# Calculated minimum optical phonon frequency, maximum zone-centre phonon frequency without LO shift, band gap and mean nearest-neighbour distance for crystals of space group Cmc2_1 that contain phosphorus

Below are minimum optical phonon frequency, maximum zone-centre phonon frequency without LO shift, band gap and mean nearest-neighbour distance of 8 crystals of space group Cmc2_1 that contain phosphorus. All values were calculated with PBEsol in the unnamed code.

| crystal | min. optical phonon at Γ (cm⁻¹) | max. phonon at Γ, no LO shift (cm⁻¹) | band gap (eV) | mean nearest-neighbour distance (Å) |
|---|---|---|---|---|
| Li2PNO2 | 195.0 | 1082.69 | 5.7 | 1.70 |
| Mg2PN3 | 229.9 | 984.76 | 3.6 | 1.78 |
| Zn2PN3 | 127.5 | 971.99 | 2.7 | 1.76 |
| Ga3PN2 | 108.5 | 607.84 | 1.8 | 2.03 |
| Al3As2P | 74.2 | 420.12 | 1.7 | 2.40 |
| Sr2ZnAsP | 76.4 | 259.89 | 0.5 | 2.70 |
| WP2 | 163.9 | 538.07 | 0.0 | 2.27 |
| MoP2 | 217.2 | 530.24 | 0.0 | 2.26 |

A larger band gap generally goes with a higher maximum zone-centre phonon frequency without LO shift here, though not in every case. Compare Al3As2P and WP2. Al3As2P has a larger band gap (1.7 eV vs 0.0 eV), but its maximum zone-centre phonon frequency without LO shift is lower: 420.12 cm⁻¹ vs 538.07 cm⁻¹.

Band gaps from PBEsol are usually smaller than measured ones.